For 11 crystals that contain indium, we collect here the band gaps as obtained from PBEsol0 calculations carried out in the unnamed code. All calculations start from crystal structures that were first relaxed with PBE. The mean atomic mass is not a result of the calculations but follows directly from the chemical formula.

```
crystal    structure  mean atomic mass (u)  band gap (eV)
Sc2AlInN4         Cm                 35.97          3.127
ScGaInN3        Imm2                 45.25          2.753
Sc3InN4         Pmm2                 38.21          3.002
ScGaInN3        C2/c                 45.25          3.278
ScGaInN3        C2/m                 45.25          3.466
Ga3InP4         Amm2                 55.99          2.343
Ga3InN4           Pm                 47.50          2.611
Al3InN4           Pm                 31.47          3.880
AlInSbAs        P3m1                 84.62          1.048
Sc4InN5         C2/m                 36.47          2.411
Ga3InN4         Amm2                 47.50          2.392
```

The largest band gap in the table belongs to Al3InN4 (3.880 eV), and the smallest to AlInSbAs (1.048 eV). On the whole, the band gap is smaller where the mean atomic mass is higher, although the trend is not strict. Not every pair follows this pattern. Although ScGaInN3 (C2/c) has a higher mean atomic mass than Sc4InN5, 45.25 u versus 36.47 u, its band gap of 3.278 eV is larger than that of Sc4InN5, which is 2.411 eV.